Computed values of effective hole mass and minimum direct gap, single layers

Here you find 6 single layers, each with its effective hole mass and minimum direct gap. These numbers come from PBE calculations run in PySCF 2.15.1. Before these calculations, all structures were relaxed with PBEsol.

| crystal | hole mass (mₑ) | minimum direct gap (eV) |
|---|---|---|
| W2Se3S | 0.44 | 1.731 |
| Mo2Se3S | 0.64 | 1.617 |
| Pb4TeSeS2 | 0.21 | 1.194 |
| Ge4TeSeS2 | 0.18 | 0.954 |
| Sn2Se3S | 0.38 | 0.953 |
| Sn4TeSeS2 | 0.15 | 0.878 |

On the whole, a larger effective hole mass tends to come with a larger minimum direct gap. An exception: Mo2Se3S has an effective hole mass of 0.64 mₑ and W2Se3S one of 0.44 mₑ, so the effective hole mass of Mo2Se3S is larger. Even so, the minimum direct gap of Mo2Se3S (1.617 eV) is smaller than that of W2Se3S (1.731 eV).